We have now calculated the volume per atom and shear modulus for 10 crystals of space group P4mm that contain platinum, using SevenNet-0 in SevenNet, and the results are collected in the table. The mean atomic mass in the table follows from the formula alone, so no calculation was needed for it.

```json
[
  {"crystal": "Al2CoPtRu2", "volume per atom (Å³)": 13.48, "mean atomic mass (u)": 85.02, "shear modulus (GPa)": 43},
  {"crystal": "Co2Ni3Pt3", "volume per atom (Å³)": 12.81, "mean atomic mass (u)": 109.90, "shear modulus (GPa)": 46},
  {"crystal": "Al2CuPtRu2", "volume per atom (Å³)": 13.59, "mean atomic mass (u)": 85.79, "shear modulus (GPa)": 38},
  {"crystal": "Al3CoNiPt", "volume per atom (Å³)": 12.85, "mean atomic mass (u)": 65.61, "shear modulus (GPa)": 27},
  {"crystal": "Mn3Ni2Pt3", "volume per atom (Å³)": 13.52, "mean atomic mass (u)": 108.43, "shear modulus (GPa)": 37},
  {"crystal": "Mn2Ni3Pt3", "volume per atom (Å³)": 13.13, "mean atomic mass (u)": 108.90, "shear modulus (GPa)": 55},
  {"crystal": "Co2Cu4PdPt", "volume per atom (Å³)": 12.58, "mean atomic mass (u)": 84.19, "shear modulus (GPa)": 45},
  {"crystal": "Ni3Pd2Pt3", "volume per atom (Å³)": 13.92, "mean atomic mass (u)": 121.77, "shear modulus (GPa)": 63},
  {"crystal": "Co2Cu4PtRu", "volume per atom (Å³)": 12.39, "mean atomic mass (u)": 83.53, "shear modulus (GPa)": 40},
  {"crystal": "Mn2Fe2Co3Pt7", "volume per atom (Å³)": 13.76, "mean atomic mass (u)": 125.99, "shear modulus (GPa)": 50}
]
```

Of the crystals in the table, Ni3Pd2Pt3 has the highest shear modulus, at 63 GPa, and Al3CoNiPt the lowest, at 27 GPa. On the whole, the shear modulus follows the mean atomic mass upward, although some crystals may not fit the trend. Mn3Ni2Pt3 and Co2Cu4PdPt go against this. The mean atomic mass of Mn3Ni2Pt3 is higher (108.43 u versus 84.19 u), but its shear modulus, 37 GPa, is lower than the 45 GPa of Co2Cu4PdPt. If we take only the 3 crystals that contain aluminium, their mean shear modulus is 36 GPa, while the rest of the table averages 48 GPa.